## Data on point defects in crystals that contain tin: defect formation energy, maximum shift of a host atom and gap between filled and empty levels

For each of 9 point defects in crystals that contain tin, the table gives the defect formation energy, maximum shift of a host atom and gap between filled and empty levels as calculated with optB88-vdW in CP2K.

```
crystal	crystal structure	defect	defect formation energy (eV)	max. shift of a host atom (Å)	gap between filled and empty levels (eV)
ZrSnS4	P2/m	Sn vacancy, cell of 23 atoms	3.07	0.871	0.209
SnS2	P6_3mc	S vacancy (site 1 of 2), cell of 23 atoms	1.49	0.841	0.461
PtSnS4	P-3m1	Pt vacancy, cell of 23 atoms	3.97	0.797	0.199
PtSn3Se8	P2/m	Pt interstitial, cell of 25 atoms	0.90	0.543	0.042
PtSnSe2S2	P3m1	Pt-on-Se antisite (next to 3 Pt), cell of 24 atoms	1.10	0.414	0.000
Ge3Sn3N8	P-6	N vacancy (next to 2 Ge and 1 Sn), cell of 27 atoms	1.39	0.412	0.000
Si3Ge4Sn	Pmm2	Si-on-Sn antisite, cell of 32 atoms	-0.16	0.177	0.341
GeSnSe2	Pmc2_1	Ge-on-Sn antisite, cell of 32 atoms	0.33	0.122	0.824
SnTe	rock salt	Sn vacancy, cell of 31 atoms	0.73	0.049	0.000
```

The values of defect formation energy span the interval between the Si-on-Sn antisite in Si3Ge4Sn, with -0.16 eV, and the Pt vacancy in PtSnS4, with 3.97 eV. There is a general tendency for a higher defect formation energy to be accompanied by a larger maximum shift of a host atom. Compare the N vacancy in Ge3Sn3N8 with the Pt interstitial in PtSn3Se8: the defect formation energy is 1.39 eV for the N vacancy in Ge3Sn3N8 and 0.90 eV for the Pt interstitial in PtSn3Se8, so higher for the N vacancy in Ge3Sn3N8, whereas the maximum shift of a host atom of the N vacancy in Ge3Sn3N8, 0.412 Å, is smaller than that of the Pt interstitial in PtSn3Se8, 0.543 Å. The 4 crystals that contain sulfur have a mean defect formation energy of 2.41 eV, against 0.64 eV for the rest.

Each defect is neutral. Its energy is given for exchange of atoms with the pure elements.